**Calculation of Fermi velocity and density of states near the Fermi level for crystals of space group I4/mmm**

The table lists the Fermi velocity and density of states near the Fermi level of 6 crystals of space group I4/mmm, as calculated at the vdW-DF-cx level with SIESTA. All structures had been relaxed previously, using PBEsol. The column for the mean atomic mass is given by the formula and does not depend on the calculations.

```
crystal,mean atomic mass (u),mean Fermi velocity (×10⁵ m/s),DOS within 0.2 eV of the Fermi level (states/eV per atom)
Al3Ag,47.20,13.4,0.326
Al3Cu,36.12,12.8,0.335
TiAl3,32.20,4.7,0.430
LaGe2,94.72,6.3,0.507
Ti2Pd,67.38,4.2,0.616
Cr2Tl,102.79,3.0,0.901
```

The extremes of the Fermi velocity are given by Al3Ag with 13.4 ×10⁵ m/s at the upper end and by Cr2Tl with 3.0 ×10⁵ m/s at the lower end. Where the Fermi velocity is higher, the density of states near the Fermi level is mostly lower. LaGe2 goes against this: its Fermi velocity is higher than that of TiAl3 (6.3 ×10⁵ m/s against 4.7 ×10⁵ m/s), yet its density of states near the Fermi level is higher (0.507 states/eV per atom against 0.430 states/eV per atom). The mean Fermi velocity is 10.3 ×10⁵ m/s for the 3 crystals that contain aluminium and 4.5 ×10⁵ m/s for those that do not.